The table gives calculated values of the substitution energy and gap between filled and empty levels for 8 lead-doped crystals that contain sulfur. The calculations were done in VASP with r2SCAN.

```json
[
  {"crystal": "SnSbPS6", "crystal structure": "R3", "defect": "Pb-doped, cell of 36 atoms", "substitution energy (eV)": -0.4, "gap between filled and empty levels (eV)": 0.00},
  {"crystal": "Cu2HgSnS4", "crystal structure": "I-42m", "defect": "Pb-doped, cell of 32 atoms", "substitution energy (eV)": 0.8, "gap between filled and empty levels (eV)": 0.00},
  {"crystal": "CuInS2", "crystal structure": "P-4m2", "defect": "Pb-doped, cell of 32 atoms", "substitution energy (eV)": 1.5, "gap between filled and empty levels (eV)": 0.00},
  {"crystal": "Ga2Ag2TeS3", "crystal structure": "C2", "defect": "Pb-doped, cell of 32 atoms", "substitution energy (eV)": 1.7, "gap between filled and empty levels (eV)": 0.10},
  {"crystal": "Cu2ZnSnS4", "crystal structure": "I-42m", "defect": "Pb-doped, cell of 32 atoms", "substitution energy (eV)": 1.9, "gap between filled and empty levels (eV)": 0.24},
  {"crystal": "Ga2S3", "crystal structure": "Cc", "defect": "Pb-doped, cell of 30 atoms", "substitution energy (eV)": 2.2, "gap between filled and empty levels (eV)": 0.31},
  {"crystal": "ZnS", "crystal structure": "P6_3mc", "defect": "Pb-doped, cell of 32 atoms", "substitution energy (eV)": 2.3, "gap between filled and empty levels (eV)": 1.53},
  {"crystal": "ZrP2S6", "crystal structure": "P4_2/m", "defect": "Pb-doped, cell of 36 atoms", "substitution energy (eV)": 2.6, "gap between filled and empty levels (eV)": 0.82}
]
```

Of the crystals in the table, Pb-doped ZrP2S6 has the highest substitution energy, at 2.6 eV, and Pb-doped SnSbPS6 has the lowest substitution energy, at −0.4 eV. As a rough trend, the substitution energy is higher for crystals whose gap between filled and empty levels is larger. An exception is Pb-doped ZnS: its gap between filled and empty levels is larger than that of Pb-doped ZrP2S6 (1.53 eV against 0.82 eV), yet its substitution energy is lower (2.3 eV against 2.6 eV). The mean substitution energy is 0.8 eV for the 3 crystals that contain tin and 2.1 eV for the others.

All defects considered here are neutral. Their energies refer to atoms exchanged with the pure elements.